Below are 9 crystals that contain nitrogen. The columns give their mean nearest-neighbour distance and density. These values come from PBEsol calculations in VASP 6.6.1. The column for mean atomic mass needs no calculation. It follows directly from the formula.

```
crystal       structure  mean nearest-neighbour distance (Å)  mean atomic mass (u)  density (g/cm³)
YSc7N8           P4/mmm                               2.2180                  32.2              4.6
Zr2HfTiN4          Pmm2                               2.1996                  58.1              8.7
ZrNb2CN2         I4/mmm                               2.1982                  52.8              7.9
AlGaIn2As2N2         Pm                               2.1137                  63.0              5.6
Hf2Ti3N5         I4/mmm                               2.0987                  57.1              9.3
Al2Ga3Sb2N3         R3m                               2.0865                  54.9              5.5
YGaInN3              Cm                               2.0477                  52.6              6.0
Ga3AlN4              Cc                               1.9166                  36.5              5.4
B13N2              R-3m                               1.5951                  11.2              2.6
```

- The mean atomic mass mostly grows with the density. A few crystals may break this pattern.
- Compare ZrNb2CN2 with AlGaIn2As2N2. The density is higher for ZrNb2CN2, at 7.9 g/cm³ against 5.6 g/cm³. The mean atomic mass of ZrNb2CN2, 52.8 u, is nevertheless lower than that of AlGaIn2As2N2, 63.0 u.
- Why is AlGaIn2As2N2 less dense than ZrNb2CN2 despite its heavier atoms? The answer is the volume per atom. It is 18.8 Å³ for AlGaIn2As2N2 and 11.2 Å³ for ZrNb2CN2. Density is the mean atomic mass over this volume. The volume difference is the whole reason.
- Of all crystals here, Hf2Ti3N5 has the highest density. Its value is 9.3 g/cm³. The lowest density is that of B13N2, at 2.6 g/cm³.